### Current results on formation energy and longitudinal speed of sound for crystals of space group I4/mmm that contain palladium

Below are the formation energy and longitudinal speed of sound for 11 crystals of space group I4/mmm that contain palladium. I obtained every value from MACE-MPA-0 calculations run in MACE.

```json
[
  {"crystal": "Co4Pd", "formation energy (eV/atom)": 0.050, "longitudinal speed of sound (km/s)": 5.8},
  {"crystal": "CoPd8", "formation energy (eV/atom)": 0.006, "longitudinal speed of sound (km/s)": 4.5},
  {"crystal": "FeNi2Pd", "formation energy (eV/atom)": -0.044, "longitudinal speed of sound (km/s)": 5.6},
  {"crystal": "CuPd3", "formation energy (eV/atom)": -0.058, "longitudinal speed of sound (km/s)": 4.4},
  {"crystal": "Pd8Mo", "formation energy (eV/atom)": -0.088, "longitudinal speed of sound (km/s)": 4.8},
  {"crystal": "Fe2Pd3Pt2", "formation energy (eV/atom)": -0.101, "longitudinal speed of sound (km/s)": 4.3},
  {"crystal": "FePd3", "formation energy (eV/atom)": -0.102, "longitudinal speed of sound (km/s)": 4.9},
  {"crystal": "CuPdSn", "formation energy (eV/atom)": -0.282, "longitudinal speed of sound (km/s)": 3.9},
  {"crystal": "Ga2PdPt5", "formation energy (eV/atom)": -0.452, "longitudinal speed of sound (km/s)": 4.1},
  {"crystal": "BaCaPd4As4", "formation energy (eV/atom)": -0.725, "longitudinal speed of sound (km/s)": 3.4},
  {"crystal": "SrGa2Pd2", "formation energy (eV/atom)": -0.725, "longitudinal speed of sound (km/s)": 3.5}
]
```

On the whole, a higher longitudinal speed of sound is mostly found in the crystals whose formation energy is higher. The trend fails for CuPd3 and FePd3. CuPd3 leads in formation energy, -0.058 eV/atom to -0.102 eV/atom, and yet its longitudinal speed of sound of 4.4 km/s is lower than the 4.9 km/s of FePd3.